The defect formation energy, maximum gap near the Fermi level and outward shift of the neighbours were calculated for 11 point defects in crystals that contain selenium. The method is PBEsol. The program is Quantum ESPRESSO 7.5.

| crystal | crystal structure | defect | defect formation energy (eV) | max. gap near the Fermi level (eV) | mean outward shift of neighbours (Å) |
|---|---|---|---|---|---|
| InTlSe2 | I4/mcm | Tl-on-In antisite, cell of 32 atoms | 1.00 | 0.3 | 0.07 |
| Nb2SeCO2 | P2_1 | Nb vacancy (next to 1 C and 3 O), cell of 23 atoms | 4.44 | 0.3 | 0.10 |
| LiSbSe2 | R-3m | Se vacancy, cell of 27 atoms | 1.76 | 0.7 | -0.02 |
| BaCu2Se2 | I4/mmm | Cu-on-Se antisite, cell of 25 atoms | 3.10 | 0.8 | -0.28 |
| ZnCdSe2 | R3m | Zn vacancy, cell of 27 atoms | 3.17 | 0.9 | -0.08 |
| Pb2SeS | P3m1 | S-on-Se antisite, cell of 36 atoms | -0.12 | 1.1 | -0.07 |
| WTeSe | – | Te vacancy, sheet, cell of 35 atoms | 1.86 | 1.1 | -0.10 |
| SiPb2Se4 | P2_1/c | Se vacancy (site 4 of 4), cell of 27 atoms | 1.96 | 1.1 | -0.29 |
| Cd2SeS | P-4m2 | Se vacancy, cell of 31 atoms | 2.69 | 1.4 | -0.37 |
| Zn4Te2SeS | P-42m | Se vacancy, cell of 31 atoms | 3.25 | 1.5 | -0.01 |
| Zn2Cd2SeS3 | Pm | S vacancy (site 1 of 3), cell of 31 atoms | 2.09 | 1.7 | -0.30 |

In this table, the defect formation energy does not follow the maximum gap near the Fermi level in any clear way. The defect formation energy ranges from -0.12 eV for the S-on-Se antisite in Pb2SeS to 4.44 eV for the Nb vacancy in Nb2SeCO2.

All defects are neutral. Atoms are exchanged with the pure elements.